Calculations with PET-OMat-S, run in UPET 0.3.1, supplied the change in volume per atom and distance to the site's neighbours of the 10 point defects in crystals that contain silicon collected in the table below.

| crystal | crystal structure | defect | change in volume (%) | mean distance to neighbours (Å) |
|---|---|---|---|---|
| NiPtSi2 | Pmn2_1 | 25% Fe | -0.51 | 2.57 |
| PtIrSi2 | Pmn2_1 | 12.5% Ru | -0.23 | 2.66 |
| SiGe | R3m | 6.25% P, +0.5% biaxial strain in the (0001) plane | -0.15 | 2.38 |
| Si5Sn | Imm2 | Sb-doped, cell of 30 atoms | 0.03 | 2.63 |
| SiGe7 | Cm | Mn-doped, cell of 32 atoms | 0.41 | 2.45 |
| Si2GeSnC2 | P3m1 | Al-doped, cell of 24 atoms | 0.65 | 2.15 |
| Pt2SiGe | P2_1/m | As-doped, cell of 32 atoms | 0.95 | 2.73 |
| Si2Ge3SnN8 | Imm2 | Al-doped, cell of 28 atoms | 1.27 | 2.01 |
| Si5SnC6 | P3m1 | Sb-doped, cell of 48 atoms | 1.77 | 2.10 |
| HfTiSi2 | Pmc2_1 | 25% Zr | 2.08 | 2.76 |

- Comparing the change in volume per atom with the distance to the site's neighbours reveals no obvious pattern among these crystals.
- Of all the crystals listed, HfTiSi2 with 25% Zr has the largest distance to the site's neighbours, namely 2.76 Å, and Al-doped Si2Ge3SnN8 the smallest, namely 2.01 Å.
- Averaged over the 4 crystals that contain tin, the distance to the site's neighbours comes to 2.22 Å. The remaining crystals average 2.59 Å.